The volume per atom, density and formation energy of 11 crystals of space group P4/nmm that contain germanium were calculated with the unnamed code at the HSE06 level and are collected in the table. The mean atomic mass follows from the formula alone and needs no calculation.

```
crystal  volume per atom (Å³)  mean atomic mass (u)  density (g/cm³)  formation energy (eV/atom)
TaWGe                  16.297                145.81            14.86                      -0.077
NiIrGe                 13.002                107.85            13.77                      -0.212
NiSiGe                 14.063                 53.14             6.27                      -0.237
NiRuGe                 13.087                 77.46             9.83                      -0.275
ZrCoGe2                15.845                 73.85             7.74                      -0.463
NiPtGe                 13.437                108.80            13.45                      -0.505
TaVGe                  15.083                101.51            11.18                      -0.530
ZrCuGe2                16.471                 75.01             7.56                      -0.537
NiPdGe                 13.388                 79.25             9.83                      -0.576
ZrNiGe2                16.068                 73.79             7.63                      -0.619
ZrPtGe2                17.211                107.89            10.41                      -0.727
```

TaWGe has the highest density in the table (14.86 g/cm³), and NiSiGe the lowest density (6.27 g/cm³). The density generally follows the mean atomic mass: where one is higher, the other is usually higher. Compare NiPtGe and NiIrGe: 108.80 u against 107.85 u for the mean atomic mass, but 13.45 g/cm³ against 13.77 g/cm³ for the density, so the density of NiPtGe is lower despite its higher mean atomic mass. Dividing the mean atomic mass (in u) by the volume per atom (in Å³) and multiplying by 1.6605 gives the density in g/cm³.